# Table of minimum direct gaps for crystals that contain hydrogen

The values in the following table are the minimum direct gaps of 10 crystals that contain hydrogen. I obtained them from PBE calculations carried out in FLEUR MaX-R8.1. I did not calculate the mean atomic mass: it follows from the formula alone.

```
crystal          minimum direct gap (eV)  mean atomic mass (u)
Ag2HBr (P4/nmm)                    1.253                  74.2
CeCuGeH (P-3m1)                    0.191                  69.3
LaH2Cl (P6/mmm)                    2.517                  44.1
HfTeH2O6 (R-3)                     2.641                  40.4
InHF2 (P4/mmm)                     2.045                  38.5
YH2Cl (P6/mmm)                     1.240                  31.6
YH3 (ReO3 type)                    2.810                  23.0
Na2HCl (R-3m)                      4.069                  20.6
Na3HF2 (C2/m)                      4.270                  18.0
CaMgH4 (P2_1/m)                    3.143                  11.4
```

On the whole, the mean atomic mass is lower where the minimum direct gap is larger. The mean atomic mass of LaH2Cl is higher than that of YH2Cl (44.1 u against 31.6 u), even though LaH2Cl has the larger minimum direct gap (2.517 eV against 1.240 eV).